For this report I calculated the shear modulus and elastic constant C33 of 13 crystals that contain carbon, using MACE-MPA-0 in MACE, and the results are gathered in the table below.

| crystal | shear modulus (GPa) | C33 (GPa) |
|---|---|---|
| NaC (I4_1/acd) | 14.2 | 86.34 |
| Zr3TaC4 (P-6m2) | 68.5 | 364.72 |
| TiWC (P3m1) | 110.9 | 487.15 |
| Nb3CN2 (R32) | 123.1 | 694.25 |
| HfTaNbC3 (P3m1) | 208.6 | 590.86 |
| PrMn2Ge2C (P4/mmm) | 65.4 | 160.93 |
| TiAl2Mo3C2 (P3m1) | 101.1 | 315.51 |
| Nb2CO (R-3m) | 44.7 | 311.01 |
| Ti3AlC2 (P6_3/mmc) | 103.9 | 201.45 |
| ScMnBC (P4mm) | 48.2 | 303.84 |
| TaC (WC type) | 88.8 | 623.53 |
| Ti2Nb2MoC5 (R-3m) | 178.0 | 490.58 |
| Ti4In2CN (P-3m1) | 81.4 | 282.20 |

Nb3CN2 comes out with the highest elastic constant C33 in the table, 694.25 GPa, whilst NaC has the lowest elastic constant C33, 86.34 GPa. There is a general tendency for the elastic constant C33 to be higher where the shear modulus is higher. Ti3AlC2 goes against this. Its shear modulus is higher than that of Zr3TaC4 (103.9 GPa against 68.5 GPa), yet its elastic constant C33 is lower (201.45 GPa against 364.72 GPa). A further exception is found with TiWC and TaC. Here TiWC has the higher shear modulus (110.9 GPa against 88.8 GPa), yet its elastic constant C33 is lower than that of TaC (487.15 GPa against 623.53 GPa). Taking the 4 crystals that contain niobium on their own gives a mean elastic constant C33 of 521.67 GPa, while the rest of the table averages 313.96 GPa.